Calculated volume per atom and Young's modulus for crystals of space group R-3

For 10 crystals of space group R-3, volume per atom and Young's modulus were calculated with SevenNet-0 using SevenNet. The results are listed below. Mean atomic mass comes directly from the chemical formula, not from the calculations.

```
crystal    mean atomic mass (u)  volume per atom (Å³)  Young's modulus (GPa)
RbAuC2N2                  55.75                27.591                      8
CaMg3Te8                  94.48                31.426                     18
Hf3Au4                   189.05                19.430                     54
La2TiPbO6                 62.89                15.388                     97
La2HfPbO6                 75.95                16.499                     98
La2ZrPbO6                 67.22                16.809                    104
TiMnO3                    30.16                11.249                    133
NbCo10Mo                  64.85                11.681                    147
Li2NbOsO6                 39.30                10.799                    160
ScAl3O6                   22.19                 9.504                    272
```

Of all entries, ScAl3O6 shows the highest Young's modulus and RbAuC2N2 the lowest: 272 GPa against 8 GPa. The table shows a tendency for volume per atom to be smaller where Young's modulus is higher. La2ZrPbO6 and La2TiPbO6 do not fit this pattern. Young's modulus is higher for La2ZrPbO6 (104 GPa against 97 GPa), while its volume per atom is larger (16.809 Å³ against 15.388 Å³). The 6 crystals that contain oxygen have a mean Young's modulus of 144 GPa. The others average 57 GPa. In the series La2TiPbO6 97 GPa, La2ZrPbO6 104 GPa, La2HfPbO6 98 GPa, only one element changes, but Young's modulus neither rises nor falls throughout.